VASP 6.6.1 calculations at the r2SCAN level gave the minimum direct gap, formation energy and mean nearest-neighbour distance of the 10 crystals that contain tin listed here.

```json
[
  {"crystal": "BeAg2SnSe4", "structure": "I-42m", "minimum direct gap (eV)": 0.159, "formation energy (eV/atom)": -0.41, "mean nearest-neighbour distance (Å)": 2.401},
  {"crystal": "Hf2SnPb3O9", "structure": "P4/mmm", "minimum direct gap (eV)": 3.016, "formation energy (eV/atom)": -2.42, "mean nearest-neighbour distance (Å)": 2.216},
  {"crystal": "ZrPt2SnS8", "structure": "C2/m", "minimum direct gap (eV)": 1.103, "formation energy (eV/atom)": -0.74, "mean nearest-neighbour distance (Å)": 2.435},
  {"crystal": "GeSnTe2", "structure": "Cm", "minimum direct gap (eV)": 0.593, "formation energy (eV/atom)": -0.14, "mean nearest-neighbour distance (Å)": 2.880},
  {"crystal": "SiSn", "structure": "P-6m2", "minimum direct gap (eV)": 0.394, "formation energy (eV/atom)": 0.13, "mean nearest-neighbour distance (Å)": 2.485},
  {"crystal": "SnSiO4", "structure": "F-43m", "minimum direct gap (eV)": 3.790, "formation energy (eV/atom)": -2.18, "mean nearest-neighbour distance (Å)": 1.657},
  {"crystal": "KLiSn4Br10", "structure": "I422", "minimum direct gap (eV)": 2.717, "formation energy (eV/atom)": -1.16, "mean nearest-neighbour distance (Å)": 2.866},
  {"crystal": "MgGe2SnN4", "structure": "Cm", "minimum direct gap (eV)": 1.761, "formation energy (eV/atom)": -0.20, "mean nearest-neighbour distance (Å)": 1.909},
  {"crystal": "Si7SnC8", "structure": "P3m1", "minimum direct gap (eV)": 2.851, "formation energy (eV/atom)": -0.14, "mean nearest-neighbour distance (Å)": 1.895},
  {"crystal": "SnSiO4", "structure": "Ima2", "minimum direct gap (eV)": 3.178, "formation energy (eV/atom)": -2.16, "mean nearest-neighbour distance (Å)": 1.715}
]
```

SiSn has the highest formation energy in the table (0.13 eV/atom), and Hf2SnPb3O9 has the lowest (-2.42 eV/atom). Minimum direct gap and formation energy mostly move in opposite directions here. One exception: Si7SnC8 has a larger minimum direct gap than ZrPt2SnS8 (2.851 eV against 1.103 eV), while its formation energy is higher (-0.14 eV/atom against -0.74 eV/atom). Mean formation energy: -2.25 eV/atom for the 3 crystals that contain oxygen, -0.38 eV/atom for the rest.